**Results for crystals of space group P6_3/mmc: minimum optical phonon frequency and basal-plane thermal expansion coefficient at 300 K**

For 7 crystals of space group P6_3/mmc, the table gives the minimum optical phonon frequency and basal-plane thermal expansion coefficient at 300 K as calculated with PET-OMAD-S in UPET. Only the mean atomic mass is taken directly from the formula.

```
crystal  min. optical phonon at Γ (cm⁻¹)  mean atomic mass (u)  basal-plane thermal expansion coefficient at 300 K (×10⁻⁶/K)
K3As                                  45                    48                                                         45.62
K3Sb                                  35                    60                                                         36.46
OsB2                                 130                    71                                                          4.46
LiNbS2                                58                    41                                                          7.38
ReB2                                 147                    69                                                          4.40
K3Bi                                  28                    82                                                         42.19
Li3As                                 78                    24                                                         23.44
```

The basal-plane thermal expansion coefficient at 300 K ranges from 4.40 ×10⁻⁶/K for ReB2 to 45.62 ×10⁻⁶/K for K3As. Where the minimum optical phonon frequency is higher, the basal-plane thermal expansion coefficient at 300 K is mostly smaller. A counterexample is K3As, whose minimum optical phonon frequency of 45 cm⁻¹ is higher than the 35 cm⁻¹ of K3Sb, while its basal-plane thermal expansion coefficient at 300 K, 45.62 ×10⁻⁶/K, is larger than the 36.46 ×10⁻⁶/K found for K3Sb. Among the crystals, 3 contain potassium. Their mean basal-plane thermal expansion coefficient at 300 K is 41.42 ×10⁻⁶/K, that of the others 9.92 ×10⁻⁶/K. The basal-plane thermal expansion coefficient at 300 K follows no single direction in the series K3As 45.62 ×10⁻⁶/K, K3Sb 36.46 ×10⁻⁶/K, K3Bi 42.19 ×10⁻⁶/K, where one element moves down its group.